# Calculated minimum direct gap, birefringence and minimum optical phonon frequency of crystals that contain nitrogen

For 16 crystals that contain nitrogen, the minimum direct gap, birefringence and minimum optical phonon frequency given in the table were obtained from r2SCAN calculations performed with the unnamed plane-wave code.

```json
[
  {"crystal": "MgBe2N2", "structure": "P-3m1", "minimum direct gap (eV)": 5.8, "birefringence, extraordinary less ordinary index": 0.060, "min. optical phonon at Γ (cm⁻¹)": 329},
  {"crystal": "LiH2N", "structure": "I-4", "minimum direct gap (eV)": 4.1, "birefringence, extraordinary less ordinary index": 0.013, "min. optical phonon at Γ (cm⁻¹)": 120},
  {"crystal": "Zr3N4", "structure": "Fd-3m", "minimum direct gap (eV)": 1.1, "birefringence, extraordinary less ordinary index": 0.000, "min. optical phonon at Γ (cm⁻¹)": 78},
  {"crystal": "Zr2N2O", "structure": "I4/mmm", "minimum direct gap (eV)": 2.4, "birefringence, extraordinary less ordinary index": -0.378, "min. optical phonon at Γ (cm⁻¹)": 168},
  {"crystal": "ThLi2N2", "structure": "P-3", "minimum direct gap (eV)": 2.8, "birefringence, extraordinary less ordinary index": -0.373, "min. optical phonon at Γ (cm⁻¹)": 25},
  {"crystal": "BN", "structure": "wurtzite", "minimum direct gap (eV)": 9.0, "birefringence, extraordinary less ordinary index": 0.035, "min. optical phonon at Γ (cm⁻¹)": 487},
  {"crystal": "ScAl3N4", "structure": "Pm-3m", "minimum direct gap (eV)": 2.6, "birefringence, extraordinary less ordinary index": 0.000, "min. optical phonon at Γ (cm⁻¹)": 261},
  {"crystal": "AlIn3N4", "structure": "P-43m", "minimum direct gap (eV)": 0.9, "birefringence, extraordinary less ordinary index": 0.000, "min. optical phonon at Γ (cm⁻¹)": 123},
  {"crystal": "CuPN2", "structure": "I-42d", "minimum direct gap (eV)": 2.4, "birefringence, extraordinary less ordinary index": -0.030, "min. optical phonon at Γ (cm⁻¹)": 116},
  {"crystal": "AlN", "structure": "WC type", "minimum direct gap (eV)": 2.3, "birefringence, extraordinary less ordinary index": 0.087, "min. optical phonon at Γ (cm⁻¹)": 300},
  {"crystal": "ZnBeGe2N4", "structure": "I-4", "minimum direct gap (eV)": 2.9, "birefringence, extraordinary less ordinary index": 0.030, "min. optical phonon at Γ (cm⁻¹)": 202},
  {"crystal": "GaAlN2", "structure": "R-3m", "minimum direct gap (eV)": 3.6, "birefringence, extraordinary less ordinary index": 0.008, "min. optical phonon at Γ (cm⁻¹)": 202},
  {"crystal": "Hf2GeN4", "structure": "I-42d", "minimum direct gap (eV)": 2.1, "birefringence, extraordinary less ordinary index": 0.097, "min. optical phonon at Γ (cm⁻¹)": 81},
  {"crystal": "SiBPN4", "structure": "R3", "minimum direct gap (eV)": 5.2, "birefringence, extraordinary less ordinary index": -0.017, "min. optical phonon at Γ (cm⁻¹)": 199},
  {"crystal": "CuCSN", "structure": "P6_3mc", "minimum direct gap (eV)": 2.7, "birefringence, extraordinary less ordinary index": 0.562, "min. optical phonon at Γ (cm⁻¹)": 27},
  {"crystal": "GeN2", "structure": "Pa-3", "minimum direct gap (eV)": 3.4, "birefringence, extraordinary less ordinary index": 0.000, "min. optical phonon at Γ (cm⁻¹)": 227}
]
```

The minimum optical phonon frequency does not follow the birefringence in any evident way across this set. Among the crystals in the table, CuCSN has the highest birefringence (0.562), whereas Zr2N2O has the lowest (-0.378).